# Data set of density and mean nearest-neighbour distance for crystals that contain nickel

The density and mean nearest-neighbour distance given here for 9 crystals that contain nickel were obtained by calculation, using RPBE as implemented in VASP. The mean atomic mass in the table is not a result of the calculations. It follows directly from the chemical formula.

| crystal | structure | density (g/cm³) | mean nearest-neighbour distance (Å) | mean atomic mass (u) |
|---|---|---|---|---|
| NiSi | Pnma | 5.8 | 2.30 | 43.39 |
| CoNiSi4 | P4/mmm | 4.8 | 2.33 | 38.33 |
| Ni2SiGe | Pmn2_1 | 6.8 | 2.34 | 54.53 |
| NiSi2 | fluorite | 4.6 | 2.37 | 38.29 |
| Ni2RuSi6 | I4/mmm | 5.0 | 2.38 | 43.00 |
| Ni4Si3Sn | R3 | 6.9 | 2.39 | 54.72 |
| NiSi | P4/mmm | 6.2 | 2.47 | 43.39 |
| FeNi4Ru3 | R-3m | 9.9 | 2.60 | 74.23 |
| NiAg2Pd | Pmmm | 9.9 | 2.78 | 95.21 |

- As a general tendency, the mean nearest-neighbour distance is larger where the density is higher.
- NiSi (Pnma) and NiSi2 go against this tendency. The density of NiSi (Pnma) (5.8 g/cm³) is higher than that of NiSi2 (4.6 g/cm³), yet its mean nearest-neighbour distance (2.30 Å) is smaller than the mean nearest-neighbour distance of NiSi2 (2.37 Å).
- Of all crystals in the table, NiAg2Pd has the largest mean nearest-neighbour distance (2.78 Å) and NiSi (Pnma) the smallest (2.30 Å).